**Calculated density of states near the Fermi level, maximum atomic spin moment and mean nearest-neighbour distance, crystals of space group Im-3m that contain cobalt**

Below are 6 crystals of space group Im-3m that contain cobalt with their density of states near the Fermi level, maximum atomic spin moment and mean nearest-neighbour distance. All values are calculated: PBEsol, run in GPAW 26.7.0.

| crystal | DOS within 0.2 eV of the Fermi level (states/eV per atom) | max. spin moment of an atom (μB) | mean nearest-neighbour distance (Å) |
|---|---|---|---|
| Ti3AlCo4 | 0.85 | 0.554 | 2.5239 |
| Al5Co3 | 0.54 | 0.233 | 2.5158 |
| Ti3Co5 | 1.50 | 0.927 | 2.4925 |
| Co7Ru | 1.47 | 1.836 | 2.4412 |
| Fe5Co3 | 0.48 | 2.671 | 2.4370 |
| Co3Cu5 | 1.03 | 1.333 | 2.4318 |

The maximum atomic spin moment and the mean nearest-neighbour distance tend to move in opposite directions here. One exception: Ti3AlCo4 has a larger maximum atomic spin moment than Al5Co3, 0.554 μB against 0.233 μB, but its mean nearest-neighbour distance is larger, 2.5239 Å against 2.5158 Å. The mean nearest-neighbour distance is largest for Ti3AlCo4, with 2.5239 Å, and smallest for Co3Cu5, with 2.4318 Å.